**Computed change in volume per atom, substitution energy, distance to the site's neighbours and density of states near the Fermi level for tantalum-doped crystals that contain silicon**

The values in the table are the change in volume per atom, substitution energy, distance to the site's neighbours and density of states near the Fermi level of 10 tantalum-doped crystals that contain silicon, each calculated with r2SCAN in the unnamed plane-wave code.

```
crystal     crystal structure                      defect  change in volume (%)  substitution energy (eV)  mean distance to neighbours (Å)  DOS within 0.4 eV of the Fermi level (states/eV per atom)
MoSi2                  I4/mmm  Ta-doped, cell of 27 atoms                   0.9                       0.5                           2.6304                                                      0.174
HfTiSi4                  Amm2  Ta-doped, cell of 54 atoms                  −0.6                       0.9                           2.7485                                                      0.259
HfSi                     Pnma  Ta-doped, cell of 32 atoms                  −0.8                       0.8                           2.7132                                                      0.261
ZrHfTi2Si8                 Cm  Ta-doped, cell of 24 atoms                   0.4                       0.8                           2.6987                                                      0.300
HfTi3Si3Ge                 Pm  Ta-doped, cell of 32 atoms                   0.0                       0.7                           2.6972                                                      0.353
BaSi2               CdI2 type  Ta-doped, cell of 27 atoms                  −2.1                       3.2                           2.7700                                                      0.399
TiWSiGe                  Pmm2  Ta-doped, cell of 32 atoms                   0.7                      −0.6                           2.8381                                                      0.424
Zr5Si3               P6_3/mcm  Ta-doped, cell of 32 atoms                  −1.0                       0.3                           2.7716                                                      0.481
ZrNi2Si2               I4/mmm  Ta-doped, cell of 25 atoms                  −1.5                       1.7                           2.9499                                                      0.570
Nb3Si                   Pm-3n  Ta-doped, cell of 32 atoms                   0.0                       0.1                           2.9568                                                      1.017
```

The distance to the site's neighbours ranged from 2.6304 Å for Ta-doped MoSi2 to 2.9568 Å for Ta-doped Nb3Si. Crystals with a larger distance to the site's neighbours mostly had a higher density of states near the Fermi level as well. A counterexample came from Ta-doped HfTiSi4 and Ta-doped HfTi3Si3Ge: with 2.7485 Å the distance to the site's neighbours of Ta-doped HfTiSi4 was larger than the 2.6972 Å of Ta-doped HfTi3Si3Ge, but its density of states near the Fermi level of 0.259 states/eV per atom was lower than 0.353 states/eV per atom. The energies given were for neutral defects, measured against the pure elements as the source and sink of atoms.